Using VASP 6.6.1 with PBE+U, I calculated the volume per atom and band gap on the k-point mesh of 17 crystals that contain tellurium, and these are the values. A gap below 0.1 eV counts as zero.

```json
[
  {"crystal": "VAgTe3O12", "structure": "P2", "volume per atom (Å³)": 13.6, "gap on the k-point mesh (eV)": 0.00},
  {"crystal": "BaEu2Zr2Te7", "structure": "Cccm", "volume per atom (Å³)": 36.7, "gap on the k-point mesh (eV)": 0.00},
  {"crystal": "LiCr2Te2O10", "structure": "C2/m", "volume per atom (Å³)": 14.6, "gap on the k-point mesh (eV)": 0.00},
  {"crystal": "Li2V3TeO8", "structure": "P6_3mc", "volume per atom (Å³)": 11.2, "gap on the k-point mesh (eV)": 0.37},
  {"crystal": "BaGdCuTe3", "structure": "Cmcm", "volume per atom (Å³)": 32.2, "gap on the k-point mesh (eV)": 0.46},
  {"crystal": "Mn2Ag2TeO6", "structure": "C2/m", "volume per atom (Å³)": 15.5, "gap on the k-point mesh (eV)": 0.67},
  {"crystal": "Li4Ni3TeO8", "structure": "R-3m", "volume per atom (Å³)": 9.5, "gap on the k-point mesh (eV)": 0.98},
  {"crystal": "CsGd2Ag3Te5", "structure": "Cmcm", "volume per atom (Å³)": 32.4, "gap on the k-point mesh (eV)": 1.01},
  {"crystal": "Li2Cr2TeO6", "structure": "C2/m", "volume per atom (Å³)": 11.7, "gap on the k-point mesh (eV)": 1.10},
  {"crystal": "Gd8TeS3O8", "structure": "P4/mmm", "volume per atom (Å³)": 18.5, "gap on the k-point mesh (eV)": 1.35},
  {"crystal": "Mn2NiTeO6", "structure": "P2_1/c", "volume per atom (Å³)": 11.2, "gap on the k-point mesh (eV)": 1.49},
  {"crystal": "Sr4Fe6TeO16", "structure": "Fmm2", "volume per atom (Å³)": 18.9, "gap on the k-point mesh (eV)": 1.86},
  {"crystal": "CoTeO2F2", "structure": "C2/c", "volume per atom (Å³)": 13.0, "gap on the k-point mesh (eV)": 2.18},
  {"crystal": "Cs2Fe2Te2O7", "structure": "P2_1/m", "volume per atom (Å³)": 23.2, "gap on the k-point mesh (eV)": 2.22},
  {"crystal": "V2Te2O9", "structure": "Fdd2", "volume per atom (Å³)": 14.1, "gap on the k-point mesh (eV)": 2.38},
  {"crystal": "K2CoTe2O6", "structure": "C2/m", "volume per atom (Å³)": 17.3, "gap on the k-point mesh (eV)": 3.07},
  {"crystal": "ZnNiTe3O8", "structure": "C2", "volume per atom (Å³)": 15.1, "gap on the k-point mesh (eV)": 3.31}
]
```

The largest volume per atom I found is that of BaEu2Zr2Te7 (36.7 Å³). The smallest volume per atom is that of Li4Ni3TeO8 (9.5 Å³). Across these crystals, the volume per atom shows no clear dependence on the band gap on the k-point mesh. For the 14 crystals that contain oxygen, the volume per atom averages 14.8 Å³, while the others average 33.8 Å³.